**Crystals that contain gallium: band gaps**

For 13 crystals that contain gallium, the table gives the band gaps as calculated with PBE+D3 in GPAW. The structures were relaxed beforehand with r2SCAN, a different method. The mean atomic mass is not a calculated result but follows from the formula.

```
crystal            mean atomic mass (u)  band gap (eV)
GaCu6Bi (Pmm2)                    82.50           0.00
GaInSb2 (P-4m2)                  107.02           0.00
Ga3SbAs2 (P3m1)                   80.13           0.00
GaInAs2 (Amm2)                    83.60           0.00
AlGa2In2As5 (Cm)                  77.07           0.25
Al5Ga3Sb7As (P1)                  79.46           0.35
Al5Ga3Sb8 (Cm)                    82.38           0.50
GaAlSb2 (Pmc2_1)                  85.06           0.52
Al2GaSb2As (Imm2)                 73.69           0.58
Al5Ga3Sb2As6 (Cm)                 64.82           0.73
GaInP2 (Amm2)                     61.62           1.01
AgGaS2 (I-42d)                    60.43           1.08
AlGaS3 (C2/m)                     38.58           1.59
```

Where the mean atomic mass is higher, the band gap is usually smaller. One exception is GaAlSb2 compared with Ga3SbAs2: a higher mean atomic mass (85.06 u against 80.13 u), but a larger band gap (0.52 eV against 0.00 eV). Likewise, Al5Ga3Sb8 has a higher mean atomic mass than AlGa2In2As5 (82.38 u against 77.07 u), yet its band gap is larger, at 0.50 eV against 0.25 eV.